The table lists the change in volume per atom and distance to the site's neighbours of 10 point defects in crystals that contain lithium, calculated with PBE+D3(BJ) in VASP 6.6.1.

| crystal | crystal structure | defect | change in volume (%) | mean distance to neighbours (Å) |
|---|---|---|---|---|
| LiInO2 | P4/nmm | 12.5% Mg, +1.5% biaxial strain in the (001) plane | 1.2 | 1.9253 |
| LiHgP | R3m | 25% Se, +3% biaxial strain in the (111) plane | 2.6 | 2.7778 |
| Li3LaSeC | P3m1 | P-doped, cell of 24 atoms | −0.8 | 2.5244 |
| LiH2N | P4_2/ncm | 12.5% Mn | 5.2 | 2.3072 |
| Li2AlInS4 | I-4 | Ga-doped, cell of 32 atoms | −1.7 | 2.2969 |
| LiC | Immm | 6.25% Mg, −1.5% biaxial strain in the (100) plane | −0.9 | 2.1641 |
| LiTi3S6 | P-3m1 | Pb-doped, cell of 30 atoms | 3.8 | 2.6745 |
| LiInI2Br2 | P2/m | Sn-doped, cell of 24 atoms | 0.1 | 2.9250 |
| LiO8 | C2/m | N-doped, cell of 36 atoms | 1.5 | 1.1540 |
| LiHO | P4/nmm | Pb-doped, −1% biaxial strain in the (001) plane, cell of 24 atoms | 6.5 | 2.3356 |

N-doped LiO8 marks the lower end of the distance to the site's neighbours values with 1.1540 Å, and Sn-doped LiInI2Br2 the upper end with 2.9250 Å. The change in volume per atom does not follow the distance to the site's neighbours in any clear way here. A close match in distance to the site's neighbours (2.3072 Å for LiH2N with 12.5% Mn, 2.2969 Å for Ga-doped Li2AlInS4) comes with a clear difference in change in volume per atom (5.2 % for LiH2N with 12.5% Mn, −1.7 % for Ga-doped Li2AlInS4). The 3 crystals that contain oxygen have a mean distance to the site's neighbours of 1.8050 Å, the others a mean of 2.5243 Å.